**Table of surface energy, band gap and ionisation energy for films that contain phosphorus**

For 10 films that contain phosphorus, the surface energy, band gap and ionisation energy were calculated with r2SCAN, using VASP, and are collected in the following table.

| crystal | crystal structure | film | surface energy (J/m²) | band gap (eV) | ionisation energy (eV) |
|---|---|---|---|---|---|
| Al4SbAsP2(11-20) | R3m | 6.1 Å | 0.84 | 0.33 | 5.323 |
| AlGa2In2P5(11-20) | R3m | 7.9 Å | 0.77 | 1.63 | 5.620 |
| Al2BAsP2(100) | Imm2 | 3.7 Å | 0.76 | 2.18 | 5.978 |
| AlGa4P5(11-20) | R3m | 3.8 Å | 0.74 | 2.26 | 5.927 |
| Al3Ga3Sb2As3P(010) | Cm | 18.4 Å | 0.67 | 1.02 | 5.146 |
| Al3AsPN(11-20) | P3m1 | 5.5 Å | 0.66 | 0.98 | 5.435 |
| GaInP2(11-20) | P3m1 | 10.0 Å | 0.64 | 1.69 | 5.507 |
| Al5SbAs3P(11-20) | R3m | 4.0 Å | 0.62 | 2.25 | 5.876 |
| Ga5As4P(100) | Imm2 | 4.0 Å | 0.60 | 1.97 | 5.534 |
| In6SbAs2P3(10-10) | P31m | 19.5 Å | 0.52 | 0.84 | 5.003 |

The band gap ranges from 0.33 eV for Al4SbAsP2(11-20) to 2.26 eV for AlGa4P5(11-20). The ionisation energy and the band gap broadly rise together: the crystals with a higher ionisation energy mostly have a larger band gap. An exception is seen with Al4SbAsP2(11-20) and Al3Ga3Sb2As3P(010): Al4SbAsP2(11-20) has the higher ionisation energy (5.323 eV against 5.146 eV), yet its band gap (0.33 eV) is smaller than that of Al3Ga3Sb2As3P(010) (1.02 eV). Averaged over the 4 crystals that contain antimony, the band gap comes to 1.11 eV. The other crystals give a mean of 1.78 eV.